For 10 crystals of space group P4mm that contain tin, the density of states near the Fermi level, net spin moment per atom, lattice parameter a and degree of spin polarisation near the Fermi level were calculated with PBEsol using VASP, and the results are given below.

| crystal | DOS within 0.2 eV of the Fermi level (states/eV per atom) | net moment per atom (μB) | a (Å) | degree of spin polarisation (%) |
|---|---|---|---|---|
| Mn3Co3Sn2 | 1.2 | 1.35 | 3.8228 | 29.8 |
| Mn3Cu3Sn2 | 0.7 | 0.97 | 3.8082 | 18.2 |
| CoCu2Sn | 0.6 | 0.18 | 3.1407 | 14.6 |
| Mn3Fe3Sn2 | 0.7 | 1.63 | 3.7728 | 14.3 |
| Mn3Ru3Sn2 | 1.0 | 1.05 | 3.9905 | 13.0 |
| Mn3Ir3Sn2 | 0.9 | 1.05 | 3.9560 | 10.4 |
| Mn3GaCo3Sn | 1.0 | 1.32 | 3.8869 | 9.6 |
| AlCoRuSn | 0.4 | 0.07 | 3.0619 | 8.9 |
| Mn3Ni3Sn2 | 0.7 | 1.07 | 3.7603 | 8.5 |
| Mn3Rh3Sn2 | 1.0 | 1.10 | 3.9702 | 1.8 |

Where the density of states near the Fermi level is higher, the lattice parameter a is usually larger too. Mn3Co3Sn2 has a higher density of states near the Fermi level than Mn3Ru3Sn2 (1.2 states/eV per atom against 1.0 states/eV per atom), yet its lattice parameter a is smaller: 3.8228 Å against 3.9905 Å. Of all entries, Mn3Co3Sn2 has the highest density of states near the Fermi level, 1.2 states/eV per atom, and AlCoRuSn the lowest, 0.4 states/eV per atom. In the series Mn3Co3Sn2 1.2 states/eV per atom, Mn3Rh3Sn2 1.0 states/eV per atom, Mn3Ir3Sn2 0.9 states/eV per atom, one element moves down its group, and the density of states near the Fermi level falls at each step.